The table below gives the Fermi velocity and maximum atomic spin moment of 8 crystals of space group P3m1. All values were calculated with LDA in CP2K. Structural relaxation was done beforehand, with PBEsol.

| crystal | mean Fermi velocity (×10⁵ m/s) | max. spin moment of an atom (μB) |
|---|---|---|
| CoCu2Ag | 2.27 | 0.000 |
| ZrCrCN | 2.11 | 0.000 |
| CrFeAsP | 1.86 | 0.000 |
| MnFeCo | 2.84 | 0.000 |
| TiAlN2 | 1.85 | 0.240 |
| MnCrAsP | 3.02 | 2.469 |
| MnNiSbI | 3.79 | 3.858 |
| MnSiSb2 | 4.37 | 3.988 |

In most cases, the crystals with a larger maximum atomic spin moment are also those with a higher Fermi velocity. One exception is TiAlN2. Its maximum atomic spin moment is larger than that of CoCu2Ag (0.240 μB against 0.000 μB), and still its Fermi velocity, at 1.85 ×10⁵ m/s, is lower than that of CoCu2Ag, at 2.27 ×10⁵ m/s. If we separate the 4 crystals that contain manganese from the rest, their mean Fermi velocity is 3.50 ×10⁵ m/s, against 2.02 ×10⁵ m/s for the rest.